Table of mean nearest-neighbour distance, formation energy and band gap for crystals that contain selenium

Calculations with PBE, carried out in GPAW, gave the mean nearest-neighbour distance, formation energy and band gap of 15 crystals that contain selenium shown in the table. Calculations with PBE generally underestimate band gaps relative to measurement. These results do not indicate whether every crystal can be made. Some of the structures exist only as theoretical proposals.

| crystal | structure | mean nearest-neighbour distance (Å) | formation energy (eV/atom) | band gap (eV) |
|---|---|---|---|---|
| Li4Ge2Se5S | P1 | 2.4086 | -0.80 | 1.6 |
| Mg3HgSe2S2 | P3m1 | 2.5362 | -1.03 | 1.2 |
| CdPb2Te2Se | P3m1 | 2.9336 | -0.34 | 1.0 |
| Ga2HgSe4 | I-4 | 2.4995 | -0.52 | 0.9 |
| MgZn5Cd2Se8 | P3m1 | 2.5157 | -0.74 | 0.9 |
| Ca3SiSe | P3m1 | 2.9713 | -0.81 | 0.8 |
| Zn2Pb2Se3S | Pm | 2.6166 | -0.47 | 0.4 |
| MgZnSe2 | R-3m | 2.7039 | -0.80 | 0.3 |
| Ge2SnSe3 | P-3m1 | 2.8711 | -0.28 | 0.0 |
| CuBiTeSe | Pmc2_1 | 2.5437 | -0.15 | 0.0 |
| In8Te6SeS | Cmm2 | 2.9228 | -0.31 | 0.0 |
| Cu2HgSiSe4 | I-4 | 2.4179 | -0.28 | 0.0 |
| Hg4TeSe3 | P3m1 | 2.7357 | -0.22 | 0.0 |
| Al2TeSe | Fmmm | 2.6752 | -0.29 | 0.0 |
| Sn3SeS2 | P-3m1 | 2.9418 | -0.41 | 0.0 |

In most cases, a higher formation energy was accompanied by a smaller band gap. For CdPb2Te2Se and MgZnSe2, the relation was reversed: CdPb2Te2Se had the higher formation energy (-0.34 eV/atom, compared with -0.80 eV/atom), yet its band gap (1.0 eV) was larger than that of MgZnSe2 (0.3 eV).

The mean formation energy was -0.86 eV/atom among the 3 crystals that contain magnesium and -0.41 eV/atom among those that did not. The crystals Li4Ge2Se5S and Ca3SiSe had nearly the same formation energy (-0.80 eV/atom and -0.81 eV/atom) but clearly different values of band gap (1.6 eV and 0.8 eV). The highest formation energy in the set belonged to CuBiTeSe, at -0.15 eV/atom, while Mg3HgSe2S2 had the lowest formation energy, at -1.03 eV/atom.